### Transverse speed of sound, minimum optical phonon frequency and longitudinal speed of sound of crystals of space group R32: calculated values

Using UPET at the PET-OMat-S level, the transverse speed of sound, minimum optical phonon frequency and longitudinal speed of sound were worked out for 17 crystals of space group R32, as the table shows.

| crystal | transverse speed of sound (km/s) | min. optical phonon at Γ (cm⁻¹) | longitudinal speed of sound (km/s) |
|---|---|---|---|
| Al5Mo | 4.8 | 189 | 7.963 |
| CrCoO3 | 4.6 | 244 | 8.011 |
| Hf3Ti3N4 | 3.5 | 116 | 6.137 |
| Cr3Ga2Mo3 | 3.3 | 130 | 6.276 |
| V3S2 | 3.1 | 167 | 6.340 |
| Ti3Al2Mo3 | 3.1 | 103 | 6.032 |
| LiAgOs2O6 | 2.8 | 73 | 5.515 |
| Cr3Mo3Sn2 | 2.7 | 82 | 5.038 |
| Ti3Al2W3 | 2.6 | 74 | 5.091 |
| Ba3SrSi8 | 2.5 | 60 | 4.646 |
| V2Al3As3 | 2.5 | 57 | 4.954 |
| Nb5Mo3 | 2.4 | 97 | 5.478 |
| Ta5Mo3 | 2.3 | 83 | 4.728 |
| Nb3W5 | 2.2 | 98 | 4.752 |
| Ru5Mo3 | 2.2 | 90 | 5.471 |
| Cr3Mo3Pb2 | 1.9 | 66 | 3.950 |
| Mn2FeTe3 | 1.9 | 63 | 3.054 |

Where the longitudinal speed of sound was higher, the minimum optical phonon frequency was usually higher too. A counterexample came from LiAgOs2O6 and Nb3W5: with 5.515 km/s the longitudinal speed of sound of LiAgOs2O6 was higher than the 4.752 km/s of Nb3W5, but its minimum optical phonon frequency of 73 cm⁻¹ was lower than 98 cm⁻¹. The highest minimum optical phonon frequency belonged to CrCoO3 (244 cm⁻¹), the lowest to V2Al3As3 (57 cm⁻¹).